## Densities of states near the Fermi level for crystals of space group R-3m

For 18 crystals of space group R-3m we calculated the densities of states near the Fermi level with optB86b-vdW in VASP. The values are set out in the following table. The mean atomic mass is not a calculated result: it follows directly from the chemical formula.

```
crystal     DOS within 0.2 eV of the Fermi level (states/eV per atom)  mean atomic mass (u)
Re2W3                                                            0.71                184.79
Ir4SiGe                                                          0.88                144.93
GaPb                                                             0.45                138.46
AgRu                                                             1.34                104.47
Zr2FePd3                                                         1.13                 92.93
Ti4AlW2Sn                                                        0.49                 88.11
Sc2Te2Se                                                         0.07                 84.82
ZrTaC2                                                           0.29                 74.05
LuZrN2                                                           0.24                 73.55
Zr2FeNi3                                                         1.13                 69.06
Ti4AlMo2Sn                                                       0.54                 66.13
LaZrN2                                                           0.27                 64.54
Ti4Cr2AlSn                                                       0.51                 55.14
TiCo                                                             1.03                 53.40
ZrNbC2                                                           0.33                 52.04
YZrN2                                                            0.24                 52.04
ZrVC2                                                            0.46                 41.55
ZrNbO4                                                           1.03                 41.35
```

The density of states near the Fermi level ranges from 0.07 states/eV per atom for Sc2Te2Se to 1.34 states/eV per atom for AgRu. No clear trend links mean atomic mass with density of states near the Fermi level across these crystals. For the 3 entries that contain nitrogen, the mean density of states near the Fermi level is 0.25 states/eV per atom. The remaining entries have a mean of 0.69 states/eV per atom.